Using VASP 6.6.1 and PBEsol, we calculated the density of states near the Fermi level and volume per atom for 15 crystals of three elements, and the table shows the results. One property here is not a result of the calculations at all: the mean atomic mass follows from the formula alone.

| crystal | structure | DOS within 0.2 eV of the Fermi level (states/eV per atom) | mean atomic mass (u) | volume per atom (Å³) |
|---|---|---|---|---|
| Fe2Ni5Pt | Pmmm | 0.8 | 75 | 11.28 |
| TiNbAl4 | Amm2 | 0.4 | 41 | 15.70 |
| Al2CoIr | Pmma | 0.4 | 76 | 12.78 |
| Cu2AuSn | Heusler | 0.3 | 111 | 15.43 |
| Zr3NbC4 | Pm-3m | 0.2 | 52 | 12.25 |
| SiPbBi2 | P3m1 | 0.3 | 163 | 33.06 |
| SrCdHg2 | Heusler | 0.5 | 150 | 25.07 |
| Zn3Pt3Sn2 | P-6m2 | 0.3 | 127 | 16.52 |
| BaInP | P6_3/mmc | 0.5 | 94 | 28.52 |
| Cd4As2Se | P-6m2 | 0.1 | 97 | 28.83 |
| Ta3Nb3Ge2 | R32 | 1.2 | 121 | 16.69 |
| Co2NiSi6 | I4/mmm | 0.2 | 38 | 12.59 |
| ZrAgGe | I4/mmm | 0.3 | 91 | 17.93 |
| La3ScC | Pm-3m | 1.6 | 95 | 28.02 |
| Fe2Co2Ni | I4mm | 1.3 | 58 | 10.82 |

The mean atomic mass generally follows the volume per atom. Crystals with a larger volume per atom mostly show a higher mean atomic mass, even if not all of them do. BaInP and Zn3Pt3Sn2 go against this trend. BaInP has the larger volume per atom (28.52 Å³ against 16.52 Å³), yet its mean atomic mass is lower, at 94 u against 127 u. Among the 3 crystals that contain nickel, the mean volume per atom is 11.56 Å³. The remaining crystals average 20.90 Å³.